# Results for crystals of space group R-3m: elastic constant C11, shear modulus, elastic constant C12 and formation energy

Below are calculated values of the elastic constant C11, shear modulus, elastic constant C12 and formation energy for 16 crystals of space group R-3m. The method is MACE-MPA-0, and the program is MACE.

```
crystal,C11 (GPa),shear modulus (GPa),C12 (GPa),formation energy (eV/atom)
CoNiRu2,454.8,128.35,185.5,0.188
Cr7Mo6,286.4,70.00,145.6,0.095
NiCu4,243.6,55.01,105.0,0.004
Ga2AsP,139.7,41.20,52.9,-0.073
CdPbSe2,74.4,19.51,38.6,-0.525
GaAlN2,456.1,129.53,130.5,-0.616
Hf2Al3Pd,250.3,80.66,80.1,-0.639
Hf2BC,354.9,123.18,114.1,-0.695
InAuO2,144.1,37.25,66.5,-1.113
Sc4InN5,391.4,127.39,104.0,-1.499
MgZn4O5,285.7,69.74,125.6,-1.713
LaZnPO,162.0,48.49,72.5,-1.977
Mg3ZnSn2O8,247.5,63.72,103.2,-2.182
Mg5Cd2O7,255.4,79.26,85.8,-2.312
Ti3NO3,255.7,48.99,166.5,-2.545
SrCaO2,172.9,61.92,53.0,-2.947
```

The shear modulus is highest for GaAlN2, with 129.53 GPa. It is lowest for CdPbSe2, with 19.51 GPa. The table shows a link between the two properties. A higher shear modulus mostly comes with a higher elastic constant C11. Hf2Al3Pd and MgZn4O5 go against this tendency. The shear modulus of Hf2Al3Pd is higher, 80.66 GPa against 69.74 GPa. Yet its elastic constant C11 is lower, 250.3 GPa against 285.7 GPa. If only the 3 crystals that contain nitrogen are counted, the mean shear modulus is 101.97 GPa. The other crystals give a mean of 67.56 GPa.